Densities of states near the Fermi level of crystals that contain antimony: calculated values

The densities of states near the Fermi level of 10 crystals that contain antimony are given below. These values come from calculations with AM05 in Quantum ESPRESSO. The geometries used here come from an earlier relaxation with PBEsol. The mean atomic mass is not a calculated result. It follows directly from the chemical formula.

| crystal | structure | mean atomic mass (u) | DOS within 0.2 eV of the Fermi level (states/eV per atom) |
|---|---|---|---|
| In2SbAs | R3m | 106.58 | 0.033 |
| AlInSbN | R3m | 69.39 | 0.232 |
| In2SbP | R-3m | 95.59 | 0.467 |
| Ag3Pd3Sb2 | I-4m2 | 110.80 | 0.491 |
| SnSb | I-4m2 | 120.23 | 0.520 |
| TiOsSb | P31m | 119.95 | 0.572 |
| Ba2Sb | I4/mmm | 132.14 | 0.667 |
| MgReBiSb | I4/mmm | 135.31 | 0.775 |
| V3Sb2Se3 | P-62m | 79.16 | 0.831 |
| TiSb | NiAs type | 84.81 | 0.893 |

Now we compare the density of states near the Fermi level with the mean atomic mass. In this table, no clear relation between them can be seen. The density of states near the Fermi level ranges from 0.033 states/eV per atom for In2SbAs to 0.893 states/eV per atom for TiSb. So TiSb has the highest value, and In2SbAs has the lowest.